## Crystals of space group C2/m: formation energy and density of states near the Fermi level

The table below lists the formation energy and density of states near the Fermi level of 10 crystals of space group C2/m, which we calculate with PBEsol in ABINIT.

| crystal | formation energy (eV/atom) | DOS within 0.2 eV of the Fermi level (states/eV per atom) |
|---|---|---|
| GaIn | 0.06 | 0.4 |
| WN | −0.30 | 0.2 |
| AlNi | −0.59 | 0.4 |
| CoAgAu2 | 0.23 | 1.0 |
| Li2ScAg2 | −0.16 | 0.5 |
| BiSbSe3 | 0.00 | 0.1 |
| Al4Ag3 | −0.08 | 0.3 |
| Li4Mg | −0.02 | 0.5 |
| W2Mo5 | 0.00 | 0.6 |
| BiSbS3 | 0.13 | 0.2 |

The formation energy is highest for CoAgAu2, at 0.23 eV/atom, and lowest for AlNi, at −0.59 eV/atom. The table shows no clear relation between the density of states near the Fermi level and the formation energy.